Table of distance to the site's neighbours and change in volume per atom for point defects in crystals that contain lead

The distance to the site's neighbours and change in volume per atom shown for these 6 point defects in crystals that contain lead come from r2SCAN+SOC calculations run in the unnamed code.

| crystal | crystal structure | defect | mean distance to neighbours (Å) | change in volume (%) |
|---|---|---|---|---|
| Pb4TeSe3 | Cmmm | Bi-doped, cell of 32 atoms | 3.1846 | 0.0 |
| PbSe2 | I4/mcm | In-doped, cell of 24 atoms | 3.1495 | -1.0 |
| PbTe | rock salt | Lu-doped, cell of 32 atoms | 3.0895 | -0.8 |
| Li4Ag2PbBi | R3m | In-doped, cell of 32 atoms | 2.9553 | 2.3 |
| TiSnPb2O6 | P4mm | In-doped, cell of 40 atoms | 2.1920 | 2.6 |
| PbTiO3 | P4mm | Pt-doped, cell of 30 atoms | 1.9975 | -3.7 |

Sorting the table by distance to the site's neighbours leaves the change in volume per atom without a clear pattern. The largest distance to the site's neighbours is found for Bi-doped Pb4TeSe3 and the smallest for Pt-doped PbTiO3, with 3.1846 Å and 1.9975 Å.